### Calculated effective electron masses for crystals of two elements

For 7 crystals of two elements we calculated the effective electron masses with LDA, using GPAW 26.7.0, and the results are collected in the following table. The calculations start from structures that had already been relaxed with HSE06+D3. Unlike the other columns, the mean atomic mass is not calculated here but taken from the formula.

```
crystal  structure  mean atomic mass (u)  electron mass (mₑ)
AuCl3       P2_1/c                    76                2.39
GaSe         P-6m2                    74                0.11
Sb2S3         Pnma                    68                0.40
Se2C        rutile                    57                1.20
RuO4          C2/c                    33                2.70
CF4           C2/c                    18                1.26
CO2           Pnma                    15                1.07
```

The largest effective electron mass belongs to RuO4 (2.70 mₑ). The smallest effective electron mass belongs to GaSe (0.11 mₑ). Knowing the mean atomic mass of a crystal here tells us little about its effective electron mass.